Formation energy, lattice parameter b and mean nearest-neighbour distance of crystals of space group P2/m that contain oxygen

The table lists the formation energy, lattice parameter b and mean nearest-neighbour distance of 9 crystals of space group P2/m that contain oxygen, all calculated with LDA in SIESTA 5.4.2.

| crystal | formation energy (eV/atom) | b (Å) | mean nearest-neighbour distance (Å) |
|---|---|---|---|
| Ru3WO8 | -1.741 | 3.02 | 1.9224 |
| Ir3WO8 | -1.530 | 3.08 | 1.9399 |
| WMo3O8 | -2.382 | 2.68 | 1.9456 |
| Ta3WO8 | -2.856 | 2.79 | 1.9831 |
| TaNb3O8 | -3.018 | 2.87 | 1.9861 |
| Mg4GaCuO6 | -2.523 | 2.99 | 2.0174 |
| Zn4GaCuO6 | -1.591 | 2.99 | 2.0343 |
| GaCd4CuO6 | -1.338 | 3.13 | 2.1710 |
| BaSrTl4O4 | -1.714 | 3.65 | 2.5490 |

BaSrTl4O4 has the largest lattice parameter b in the table, 3.65 Å, while WMo3O8 has the smallest, 2.68 Å. A larger lattice parameter b usually comes with a higher formation energy here, with some exceptions. TaNb3O8 breaks this: its lattice parameter b is larger than that of WMo3O8, 2.87 Å against 2.68 Å, yet its formation energy is lower, -3.018 eV/atom against -2.382 eV/atom. Compare BaSrTl4O4 with Ir3WO8 as well. The lattice parameter b is larger for BaSrTl4O4, 3.65 Å against 3.08 Å, yet the formation energy of BaSrTl4O4 is lower: -1.714 eV/atom against -1.530 eV/atom for Ir3WO8. With lattice parameter b values of 3.02 Å and 2.99 Å, Ru3WO8 and Mg4GaCuO6 are close. Their formation energies, -1.741 eV/atom and -2.523 eV/atom, are far apart. Split the table: the 4 crystals that contain tungsten average 2.89 Å in lattice parameter b, the remaining ones 3.13 Å.